Indium-doped crystals, calculated distance to the site's neighbours and maximum gap near the Fermi level

Below are 12 indium-doped crystals with their distance to the site's neighbours and maximum gap near the Fermi level. All values were calculated with r2SCAN using VASP 6.6.1.

| crystal | crystal structure | defect | mean distance to neighbours (Å) | max. gap near the Fermi level (eV) |
|---|---|---|---|---|
| Al5B2P7 | Imm2 | In-doped, cell of 28 atoms | 2.4910 | 1.067 |
| Al2CdSO3 | R-3m | In-doped, cell of 28 atoms | 2.2322 | 1.480 |
| Al5As4P | R3m | In-doped, cell of 30 atoms | 2.5996 | 1.665 |
| TiSiC2 | P6_3mc | In-doped, cell of 32 atoms | 2.1916 | 1.072 |
| Cd2HgSeS2 | P3m1 | In-doped, cell of 24 atoms | 2.5883 | 0.592 |
| AlGaAsP | Pmm2 | In-doped, cell of 32 atoms | 2.5627 | 1.549 |
| Ba2TiSnO6 | Fm-3m | In-doped, cell of 40 atoms | 2.1575 | 3.401 |
| Zn3Cd2Se4S | R3m | In-doped, cell of 40 atoms | 2.6078 | 1.035 |
| SnSeS | I4_1md | In-doped, cell of 24 atoms | 2.7028 | 0.823 |
| MgTiO3 | R3c | In-doped, cell of 40 atoms | 2.0823 | 3.559 |
| Si2Ge3SnN8 | Pm | In-doped, cell of 28 atoms | 2.0279 | 2.174 |
| ZrSn3O8 | Immm | In-doped, cell of 24 atoms | 2.1526 | 2.591 |

- Maximum gap near the Fermi level and distance to the site's neighbours tend to move in opposite directions in this table.
- The tendency fails for In-doped Al5As4P and In-doped Al5B2P7. Although In-doped Al5As4P has the larger maximum gap near the Fermi level (1.665 eV against 1.067 eV), its distance to the site's neighbours is larger (2.5996 Å against 2.4910 Å).
- Of all entries, In-doped SnSeS has the largest distance to the site's neighbours, at 2.7028 Å, and In-doped Si2Ge3SnN8 the smallest, at 2.0279 Å.
- Mean distance to the site's neighbours: 2.6330 Å for the 3 crystals that contain selenium, 2.2775 Å for the rest.